**Calculated minimum direct gaps of crystals that contain oxygen**

Calculations with PBE0@PBE in GPAW yielded the minimum direct gaps of 8 crystals that contain oxygen, which are listed below. Structural relaxation had been carried out beforehand using PBEsol. Unlike the other columns, the mean atomic mass is determined by the formula alone and is not a result of the calculations.

\begin{tabular}{lrrr}
\hline
crystal & structure & minimum direct gap (eV) & mean atomic mass (u) \\
\hline
SrO & NiAs type & 5.49 & 52 \\
SrCdS2O8 & Amm2 & 6.12 & 33 \\
SnTeO4 & Cmmm & 3.44 & 52 \\
BaZrGa2O6 & R32 & 5.17 & 46 \\
P2Te2O9 & Cc & 5.86 & 35 \\
BaSrBi4O12 & P2/m & 3.53 & 70 \\
Si2CO6 & C222 & 8.81 & 18 \\
GaIn3O6 & R3 & 3.70 & 51 \\
\hline
\end{tabular}

For most of the crystals, a higher mean atomic mass goes together with a smaller minimum direct gap. One departure from the trend involves SrO and GaIn3O6: SrO has the higher mean atomic mass of the two (52 u versus 51 u) but the larger minimum direct gap (5.49 eV versus 3.70 eV). The minimum direct gap is largest for Si2CO6 (8.81 eV) and smallest for SnTeO4 (3.44 eV).